I used Elk 10.4.9 with PBE to calculate the densities of states near the Fermi level of the 6 crystals of two elements in this table. The geometries come from an earlier relaxation with PBEsol. I did not calculate the mean atomic mass. It is fixed by the formula of each crystal.

| crystal | DOS within 0.2 eV of the Fermi level (states/eV per atom) | mean atomic mass (u) |
|---|---|---|
| TaSi2 (P6_222) | 0.364 | 79.04 |
| TaC (rock salt) | 0.314 | 96.48 |
| RhRu5 (P-6m2) | 0.885 | 101.38 |
| ZnHg3 (Fm-3m) | 0.285 | 166.79 |
| ZnHg3 (Cu3Au type) | 0.331 | 166.79 |
| YTl3 (Cu3Au type) | 0.461 | 175.51 |

In this set, knowing the density of states near the Fermi level of a crystal tells me little about its mean atomic mass. I get the highest density of states near the Fermi level for RhRu5, at 0.885 states/eV per atom, and the lowest density of states near the Fermi level for ZnHg3 (Fm-3m), at 0.285 states/eV per atom.